## Calculated effective hole mass and minimum direct gap for single layers

Each row gives one of 6 single layers, with the effective hole mass and minimum direct gap calculated with r2SCAN in VASP. Structural relaxation preceded these calculations and used LDA.

| crystal | hole mass (mₑ) | minimum direct gap (eV) |
|---|---|---|
| Ge2SeS | 0.115 | 1.219 |
| Ga4TeSe2S | 0.232 | 2.047 |
| Al4TeSe2S | 0.252 | 1.919 |
| Sb2S3 | 1.681 | 1.506 |
| Cd2SeS | 0.265 | 0.960 |
| In4TeSe2S | 0.273 | 2.024 |

The largest effective hole mass is found for Sb2S3 and the smallest for Ge2SeS, with 1.681 mₑ and 0.115 mₑ. No clear link between the effective hole mass and the minimum direct gap appears in these data.